Values of density and minimum optical phonon frequency for 10 crystals of space group I-42m. They were calculated in MACE with MACE-MPA-0.

| crystal | density (g/cm³) | min. optical phonon at Γ (cm⁻¹) |
|---|---|---|
| VAu3O4 | 9.08 | −120.5 |
| ZrAu4S4 | 8.05 | −35.7 |
| CaRu2PbO6 | 7.34 | −129.3 |
| CaSn2PbO6 | 7.17 | −135.0 |
| SrHfAl2O6 | 6.64 | −222.3 |
| TiAl2PbO6 | 6.43 | −308.9 |
| KZr2BiO6 | 6.14 | −134.9 |
| Zn3CdO4 | 5.76 | 100.5 |
| LaYSc2O6 | 5.27 | −210.2 |
| Al4AsP3 | 2.69 | 130.6 |

- The density of VAu3O4 is 9.08 g/cm³, the highest here. The density of Al4AsP3 is 2.69 g/cm³, the lowest here.
- Sorting by minimum optical phonon frequency does not put the density in any clear order.
- Crystals that contain aluminium number 3. On average their density is 5.25 g/cm³. For the remaining crystals it is 6.97 g/cm³.

In this table, an imaginary frequency is given with a minus sign. A structure with one is not stable as it stands.